**Mean nearest-neighbour distance, elastic constant C12 and transverse speed of sound across crystals that contain oxygen**

Below are 11 crystals that contain oxygen with their mean nearest-neighbour distance, elastic constant C12 and transverse speed of sound, calculated with WC using SIESTA 5.4.2. The mean atomic mass comes straight from the formula, not from the calculations.

\begin{tabular}{lrrrrr}
\hline
crystal & structure & mean nearest-neighbour distance (Å) & C12 (GPa) & mean atomic mass (u) & transverse speed of sound (km/s) \\
\hline
GeO2 & P3\_121 & 1.7771 & 28.5 & 35 & 2.138 \\
NiO & P4\_2/mmc & 1.8628 & 112.3 & 37 & 2.613 \\
LiNbO3 & R3c & 1.9287 & 58.6 & 30 & 3.792 \\
ZnO & P4\_2/mnm & 1.9403 & 109.5 & 41 & 2.560 \\
ZnO & zinc blende & 1.9729 & 142.2 & 41 & 2.568 \\
CaFeO2 & P4/mmm & 2.0487 & 98.1 & 32 & 4.228 \\
SnO2 & rutile & 2.0888 & 158.9 & 50 & 3.384 \\
BaTiO3 & cubic perovskite & 2.1556 & 106.9 & 47 & 4.343 \\
BaSrHf2O6 & Fm-3m & 2.2354 & 80.5 & 68 & 3.723 \\
BaSnO3 & cubic perovskite & 2.2500 & 75.0 & 61 & 3.754 \\
BaZrO3 & cubic perovskite & 2.2684 & 79.0 & 55 & 4.017 \\
\hline
\end{tabular}

Of all entries, SnO2 has the highest elastic constant C12 (158.9 GPa) and GeO2 the lowest elastic constant C12 (28.5 GPa). In this set, the elastic constant C12 and the transverse speed of sound seem to vary independently of each other.